The table below lists the defect formation energy and maximum atomic spin moment of 12 point defects in crystals that contain germanium. All values were calculated with r2SCAN in VASP 6.6.1.

```
crystal     crystal structure                                               defect  defect formation energy (eV)  max. spin moment of an atom (μB)
SiGe5N8                   I-4  N vacancy (next to 2 Ge and 1 Si), cell of 27 atoms                           3.7                              0.25
Ge2SiN4                 I-42d                          N vacancy, cell of 27 atoms                           3.7                              0.25
LiGe2N3                Cmc2_1            N vacancy (3-fold site), cell of 35 atoms                           3.4                              0.26
ZrHfGe2O8                 I-4                     F interstitial, cell of 25 atoms                           1.6                              0.26
Si2GeO6                    C2                    Cu interstitial, cell of 37 atoms                           3.4                              0.28
Si2Ge3SnN8                 Pm                     N interstitial, cell of 29 atoms                           4.3                              0.41
Mg2HfGeO6                  R3                         Ge vacancy, cell of 39 atoms                          10.9                              0.59
LaYGeO5                    Pc           Ge vacancy (site 1 of 2), cell of 31 atoms                           9.6                              0.63
SiGe3O8                  C2/m                         Si vacancy, cell of 47 atoms                          15.6                              0.63
Si2GeSnO8                  Pm           Si vacancy (site 2 of 2), cell of 47 atoms                          14.3                              0.65
SiGeSn2O8                  P2           Sn vacancy (site 1 of 2), cell of 47 atoms                          11.8                              0.68
CuGeF6                    P-1            F vacancy (site 2 of 3), cell of 31 atoms                           3.8                              0.69
```

- For the Sn vacancy in SiGeSn2O8 the maximum atomic spin moment is 0.68 μB, and for the F vacancy in CuGeF6 it is 0.69 μB, which is almost the same. The defect formation energy, on the other hand, is 11.8 eV for the Sn vacancy in SiGeSn2O8 and 3.8 eV for the F vacancy in CuGeF6.
- In this table, a larger maximum atomic spin moment mostly goes along with a higher defect formation energy.
- One exception is the F vacancy in CuGeF6 compared with the Si vacancy in SiGe3O8: its maximum atomic spin moment is larger, 0.69 μB against 0.63 μB, but its defect formation energy of 3.8 eV is lower than the 15.6 eV of the Si vacancy in SiGe3O8.
- If only the 4 crystals that contain nitrogen are considered, the mean maximum atomic spin moment is 0.29 μB. The remaining crystals give a mean of 0.55 μB.

All defects considered here are neutral. Their energies refer to atoms exchanged with the pure elements.